### Point defects in crystals that contain silicon: distance to the site's neighbours and substitution energy

We calculated the distance to the site's neighbours and substitution energy for 14 point defects in crystals that contain silicon using SevenNet-0+D3(BJ) in SevenNet, and the results are gathered in the table.

```
crystal,crystal structure,defect,mean distance to neighbours (Å),substitution energy (eV)
SiS2,P2_1/c,"In-doped, cell of 36 atoms",2.467,1.08
Si5GeN8,Pm,"O-doped, cell of 42 atoms",1.810,-1.57
Si3Ge3N8,Imm2,"Sb-doped, cell of 28 atoms",2.086,2.43
SiC,I-4m2,"B-doped, −1.2% biaxial strain in the (001) plane, cell of 32 atoms",1.747,1.67
SiGeO4,Cmmm,"F-doped, cell of 24 atoms",2.013,0.81
Si2GeN4,Pm,"O-doped, cell of 28 atoms",1.849,-1.32
MgSiO3,C2/m,"F-doped, cell of 30 atoms",1.830,1.84
Hf2SiGeO8,I-4,"Zr-doped, cell of 24 atoms",2.217,0.68
Sc2Si2O7,C2/m,"Al-doped, cell of 33 atoms",1.756,1.79
Si3N4,I-43d,"Ge-doped, cell of 28 atoms",1.848,2.38
CrSi2,P6_422,"Sn-doped, cell of 27 atoms",2.611,2.01
ZnCdSiO4,I2_12_12_1,"F-doped, cell of 28 atoms",1.695,0.13
In2Si2O7,C2/m,"Sb-doped, cell of 55 atoms",2.281,1.27
SnSiO4,Cmmm,"Bi-doped, cell of 24 atoms",2.190,5.57
```

The substitution energy does not appear to depend in any clear way on the distance to the site's neighbours for these crystals. For the defect energies, the defects are neutral and the reference for exchanged atoms is the pure elements.